### Calculated Young's modulus and elastic constant C11 for crystals of space group F-43m

Calculations with MACE-MPA-0 in MACE give the Young's modulus and elastic constant C11 of 14 crystals of space group F-43m. The table collects the results. The mean atomic mass is not a result of the calculations. It follows directly from the formula.

| crystal | Young's modulus (GPa) | mean atomic mass (u) | C11 (GPa) |
|---|---|---|---|
| Si7SnC8 | 334.73 | 26 | 312.2 |
| TaIrWMo | 116.79 | 163 | 290.9 |
| TiGaFeCo | 246.87 | 58 | 263.2 |
| MnCoRhGe | 146.73 | 72 | 235.4 |
| MgZnGa4O8 | 189.03 | 35 | 222.2 |
| BaSnSO6 | 210.83 | 43 | 219.0 |
| MgAl4PbO8 | 132.51 | 33 | 213.9 |
| MgGa4CdO8 | 164.42 | 39 | 200.5 |
| AlCu2Mo | 85.40 | 63 | 168.1 |
| LiTi4TlO8 | 71.74 | 38 | 149.6 |
| CoCuIr4O8 | 11.71 | 73 | 148.3 |
| FeMo4Se8 | 100.88 | 82 | 138.0 |
| LiMgAuSn | 36.08 | 87 | 63.2 |
| CaYMg4 | 57.94 | 38 | 62.6 |

A trend is visible. Crystals with a higher elastic constant C11 mostly show a higher Young's modulus. Compare TaIrWMo and BaSnSO6. The elastic constant C11 of TaIrWMo is higher, at 290.9 GPa against 219.0 GPa. Yet its Young's modulus is lower: 116.79 GPa against 210.83 GPa. The elastic constant C11 reaches its maximum for Si7SnC8 and its minimum for CaYMg4. The two values are 312.2 GPa and 62.6 GPa.